The table lists the work function and density of states near the Fermi level of 9 films with (111) faces. All values were calculated with PBE in VASP 6.6.1. Before these calculations, the structures had been relaxed with PBEsol.

```
crystal,crystal structure,film,work function (eV),DOS within 0.2 eV of the Fermi level (states/eV per atom)
Nb2Mo9(111),–,"10 Å, Nb at the surface",3.6,1.010
TiZn3(111),Cu3Au type,6.7 Å,3.9,0.908
NbCd3(111),–,"12 Å, Cd at the surface",4.1,1.058
W(111),Pm-3n,4.0 Å,4.5,1.484
Mn3Ge(111),Cu3Au type,4.1 Å,4.7,0.917
Cu(111),fcc,10.3 Å,4.8,0.313
FeNi3(111),Cu3Au type,4.0 Å,5.0,1.114
ZnPt3(111),Cu3Au type,11.2 Å,5.2,0.884
MnPt3(111),Cu3Au type,4.5 Å,5.2,1.093
```

For these crystals, the density of states near the Fermi level cannot be told from the work function. No clear relation is found.